# Minimum optical phonon frequency and density across a set of crystals of space group R32

The table lists the minimum optical phonon frequency and density of 15 crystals of space group R32, all calculated with MACE-MPA-0+D3(BJ) in MACE.

```
crystal    min. optical phonon at Γ (cm⁻¹)  density (g/cm³)
SrY2TiO6                           −307.27            4.542
BaZrAl2O6                          −252.53            5.714
ZrAl2PbO6                          −244.97            6.991
MgAl2SnO6                          −222.35            5.042
LaScAl2O6                          −221.68            5.382
CaHfAl2O6                          −211.34            6.210
MgHfAl2O6                          −192.03            6.210
BaSc2SnO6                          −172.80            5.349
Y2SnPbO6                           −172.44            6.454
LaLuAl2O6                          −107.11            7.396
LaAl2BiO6                           −97.24            7.533
LaYAl2O6                            −69.05            5.921
PbGeO3                              −31.65            8.339
AlInSe3                              49.26            5.528
AlInS3                               82.86            4.074
```

In this table, the minimum optical phonon frequency and the density show no clear relation. The minimum optical phonon frequency ranges from −307.27 cm⁻¹ for SrY2TiO6 to 82.86 cm⁻¹ for AlInS3. For reading the table: a negative phonon frequency represents an imaginary one. The presence of such a frequency means the structure is not stable in this form.